Here are density, mean nearest-neighbour distance and minimum direct gap for 6 crystals that contain nitrogen. The calculations used LDA and were carried out in Quantum ESPRESSO. The column of mean atomic mass comes from the chemical formula alone.

| crystal | density (g/cm³) | mean nearest-neighbour distance (Å) | mean atomic mass (u) | minimum direct gap (eV) |
|---|---|---|---|---|
| Sn3N4 (Fd-3m) | 7.6 | 2.11 | 58.88 | 0.7 |
| YScAl2N4 (Pmm2) | 4.9 | 2.08 | 30.48 | 0.8 |
| Y2AsN (P3m1) | 4.7 | 2.36 | 66.69 | 1.3 |
| Y2ScInN4 (R-3m) | 6.4 | 2.32 | 49.20 | 1.4 |
| Ge3N4 (P6_3/m) | 5.4 | 1.82 | 39.13 | 2.4 |
| BN (rock salt) | 4.0 | 1.73 | 12.41 | 5.8 |

The mean nearest-neighbour distance ranges from 1.73 Å for BN to 2.36 Å for Y2AsN. The mean atomic masses mostly follow the mean nearest-neighbour distances. A crystal with a larger mean nearest-neighbour distance usually has a higher mean atomic mass. YScAl2N4 and Ge3N4 are one exception to this. The mean nearest-neighbour distance of YScAl2N4 is larger (2.08 Å against 1.82 Å). Its mean atomic mass is lower (30.48 u against 39.13 u).